## Calculated volume per atom and density of crystals of space group P4/mmm that contain vanadium

We calculated the volume per atom and density of 13 crystals of space group P4/mmm that contain vanadium with PBE, using the unnamed plane-wave code, and collected the results in the table below. The mean atomic mass needs no calculation of this kind, since the formula fixes it.

| crystal | volume per atom (Å³) | mean atomic mass (u) | density (g/cm³) |
|---|---|---|---|
| V2BN | 10.47 | 32 | 5.0 |
| CsVCoN3 | 19.00 | 47 | 4.1 |
| Zr2VP2O | 16.87 | 52 | 5.1 |
| RbVO2 | 13.34 | 42 | 5.2 |
| Na2V2Te3 | 28.46 | 76 | 4.4 |
| SrVHO2 | 11.52 | 34 | 4.9 |
| NaVP | 22.42 | 35 | 2.6 |
| VSi | 12.84 | 40 | 5.1 |
| VTl | 18.51 | 128 | 11.5 |
| V3AlN4 | 8.76 | 29 | 5.6 |
| LiV | 14.08 | 29 | 3.4 |
| V2SO | 12.69 | 37 | 4.9 |
| V | 15.27 | 51 | 5.5 |

The mean atomic mass and the volume per atom mostly move together here. A crystal with a higher mean atomic mass usually also has a larger volume per atom. One exception is V compared with NaVP: V has the higher mean atomic mass of the two (51 u against 35 u), yet its volume per atom is smaller (15.27 Å³ against 22.42 Å³).